### Films that contain fluorine: work function and mean nearest-neighbour distance

For 9 films that contain fluorine I ran r2SCAN calculations in the unnamed plane-wave code to get the work function and mean nearest-neighbour distance. The values are in the table.

```
crystal              crystal structure                     film  work function (eV)  mean nearest-neighbour distance (Å)
CsKNF(100)                           –    7 Å, K at the surface                1.01                                2.302
BaAlGeF(101)                    P4/nmm                   15.5 Å                2.13                                2.560
Ba6NO3F2(010)                     C2/m                   11.7 Å                2.39                                2.605
Li2VO2F(100)                      C2/m                    8.8 Å                3.04                                1.915
Sr2Fe2Se2OF2(100)               I4/mmm                    8.0 Å                3.38                                2.299
Ba3Ni3Br4F14(11-20)                  –  11 Å, Br at the surface                5.06                                2.011
Ba3Ni3Cl4F14(11-20)                  –  11 Å, Cl at the surface                6.41                                2.021
CsAgF3(100)                     I4/mcm                    9.5 Å                6.42                                2.251
MnNiF6(11-20)                      R-3                    7.4 Å                8.30                                1.800
```

MnNiF6(11-20) has the largest work function in the table (8.30 eV), and CsKNF(100) has the smallest work function (1.01 eV). On the whole the work function falls as the mean nearest-neighbour distance rises, with some exceptions. I note CsAgF3(100) as an exception. Against Li2VO2F(100), it has the larger mean nearest-neighbour distance (2.251 Å against 1.915 Å), while its work function is larger (6.42 eV against 3.04 eV). Ba6NO3F2(010) and CsKNF(100) also go against the trend. Ba6NO3F2(010) has the larger mean nearest-neighbour distance of the two (2.605 Å against 2.302 Å), but its work function is larger than that of CsKNF(100) (2.39 eV against 1.01 eV). The 3 crystals that contain nickel have a mean work function of 6.59 eV, the others one of 3.06 eV.